The table below lists the ionisation energy, electron affinity and mean nearest-neighbour distance of 18 single layers, all calculated with PBEsol in VASP 6.6.1.

```
crystal      ionisation energy (eV)  electron affinity (eV)  mean nearest-neighbour distance (Å)
Ba3SO6                        4.470                    1.35                               1.9469
GeSnC2                        4.741                    2.99                               1.9035
ZrPtSe4                       4.997                    4.91                               2.5621
InCuP2Se6                     5.035                    4.46                               2.3047
MgAl2S4                       5.322                    3.31                               2.2629
ZrPtSe2S2                     5.412                    5.00                               2.4541
Zr2Hf4Se11S                   5.537                    5.14                               2.6253
InSiTeS2                      5.798                    4.28                               2.3192
Bi4Se5S                       5.922                    5.11                               2.8452
Al4Se3S                       5.962                    4.00                               2.3979
ZrSn3Se8                      5.963                    5.77                               2.6988
NaGaI4                        5.992                    4.98                               2.8231
Ti2SeS3                       6.222                    5.90                               2.4149
Hf4TiSnS12                    6.287                    5.85                               2.4919
ZrTiSnS6                      6.334                    5.62                               2.4579
Mg2GeBr6                      6.375                    3.33                               2.6817
CdPO3                         7.630                    6.13                               1.7181
SnO2                          8.402                    5.66                               2.1026
```

The highest ionisation energy in the table belongs to SnO2 (8.402 eV), the lowest to Ba3SO6 (4.470 eV). Crystals with a higher ionisation energy tend to have a larger electron affinity as well, though the rule is not without exceptions. One departure from the rule is found in Mg2GeBr6, whose ionisation energy of 6.375 eV is higher than the 5.537 eV of Zr2Hf4Se11S, while its electron affinity of 3.33 eV is smaller than the 5.14 eV of Zr2Hf4Se11S. The same kind of exception appears when Al4Se3S is set beside ZrPtSe2S2. Here Al4Se3S has the higher ionisation energy (5.962 eV, compared with 5.412 eV), and yet its electron affinity is smaller (4.00 eV, compared with 5.00 eV). Among the 3 crystals that contain oxygen, the mean ionisation energy is 6.834 eV. The remaining crystals have a mean of 5.727 eV.